**How crystals that contain indium compare in Debye temperature and Poisson's ratio**

Here are 12 crystals that contain indium with their Debye temperature and Poisson's ratio. Every value comes from a PBE+D3(BJ) calculation run in CP2K 2026.2.

```
crystal,structure,elastic Debye temperature (K),Poisson's ratio
In2Te5,I4/m,167.6,0.206
InSb,wurtzite,188.0,0.299
GaInSb2,R3m,214.5,0.276
AlGaIn2Sb4,I-4,228.7,0.272
AlInSe3,P6_3/mmc,236.4,0.349
In3SbP2,Imm2,246.9,0.295
In4SbP3,I-42m,255.8,0.295
AlIn2As3,P3m1,270.4,0.285
InP,wurtzite,288.7,0.293
AlInAs2,P-4m2,295.1,0.280
AlInP2,P-4m2,378.1,0.282
Al2GaInO6,R3,674.4,0.267
```

Whatever the Poisson's ratio, the Debye temperature seems to go its own way in this table. AlInSe3 has the highest Poisson's ratio in the table, at 0.349, and In2Te5 the lowest, at 0.206.